**Volume per atom, density and band gap in a set of crystals that contain tellurium**

We calculated the volume per atom, density and band gap of 10 crystals that contain tellurium with LDA, using the unnamed code. The results are summarized in the table. Volumes from LDA tend to be slightly smaller than measured ones, which makes the densities slightly too high.

| crystal | structure | volume per atom (Å³) | density (g/cm³) | band gap (eV) |
|---|---|---|---|---|
| PtTe | R-3m | 22.00 | 12.18 | 0.0 |
| Mg3Te | I4/mmm | 22.73 | 3.66 | 0.0 |
| As2Te | I4_1/amd | 22.85 | 6.72 | 0.0 |
| TiTe2 | CdI2 type | 24.60 | 6.82 | 0.0 |
| MgTe | NiAs type | 24.99 | 5.05 | 0.8 |
| HgTe | P3_221 | 28.59 | 9.53 | 0.4 |
| GeSb2Te4 | I-4m2 | 30.05 | 6.53 | 0.0 |
| SrTeO | I4mm | 32.51 | 3.94 | 0.9 |
| Bi2Te3 | R-3m | 32.69 | 8.13 | 0.1 |
| BaTe | rock salt | 40.48 | 5.43 | 1.4 |

In most cases, a crystal whose band gap is larger also has a larger volume per atom. One exception is MgTe. Its band gap of 0.8 eV is larger than the 0.0 eV of GeSb2Te4, but its volume per atom, 24.99 Å³, is smaller than that of GeSb2Te4, 30.05 Å³.